The table lists 6 crystals that contain tantalum with their linear thermal expansion coefficient at 300 K, formation energy and volume per atom. All values were calculated with r2SCAN in VASP.

| crystal | linear thermal expansion at 300 K (×10⁻⁶/K) | formation energy (eV/atom) | volume per atom (Å³) |
|---|---|---|---|
| TaPtSi (Pnma) | 8.19 | -0.749 | 15.11 |
| TaRh (P4/mmm) | 8.12 | -0.494 | 15.67 |
| TaPt (P4/mmm) | 7.34 | -0.686 | 16.17 |
| TaMo (Cmmm) | 5.56 | -0.100 | 16.75 |
| TaPd (P4/mmm) | 8.36 | -0.278 | 16.11 |
| TaPt (Pmma) | 7.80 | -0.656 | 16.24 |

The largest linear thermal expansion coefficient at 300 K belongs to TaPd, with 8.36 ×10⁻⁶/K. The smallest linear thermal expansion coefficient at 300 K belongs to TaMo, with 5.56 ×10⁻⁶/K. Compare the linear thermal expansion coefficient at 300 K with the volume per atom. In most cases the crystal whose linear thermal expansion coefficient at 300 K is larger has the smaller volume per atom. TaPd is an exception. Its linear thermal expansion coefficient at 300 K is larger than that of TaPtSi (8.36 ×10⁻⁶/K against 8.19 ×10⁻⁶/K). Yet its volume per atom is larger: 16.11 Å³ against 15.11 Å³.